## Calculated band gap and effective hole mass of crystals that contain selenium

The band gap and effective hole mass of 6 crystals that contain selenium were computed at the rev-vdW-DF2 level with VASP 6.6.1. The table below gives the results. The mean atomic masses were derived from the formulas alone.

| crystal | structure | band gap (eV) | mean atomic mass (u) | hole mass (mₑ) |
|---|---|---|---|---|
| Al2TeSe | P3m1 | 0.97 | 65.13 | 0.331 |
| WMo3Se8 | P-6m2 | 0.82 | 91.95 | 1.016 |
| W2Se3S | C2/m | 0.90 | 106.11 | 0.883 |
| ZrHf4Se10 | C2/m | 0.29 | 106.33 | 0.278 |
| BiSbTe2Se | R3m | 0.31 | 132.98 | 0.135 |
| HgPbSe2 | P3m1 | 0.36 | 141.43 | 0.566 |

In general, the mean atomic mass was lower where the band gap was larger. HgPbSe2 and ZrHf4Se10 went against this tendency. HgPbSe2 had the larger band gap (0.36 eV against 0.29 eV), yet its mean atomic mass (141.43 u) was higher than that of ZrHf4Se10 (106.33 u). Of all entries, Al2TeSe gave the largest band gap (0.97 eV) and ZrHf4Se10 the smallest (0.29 eV).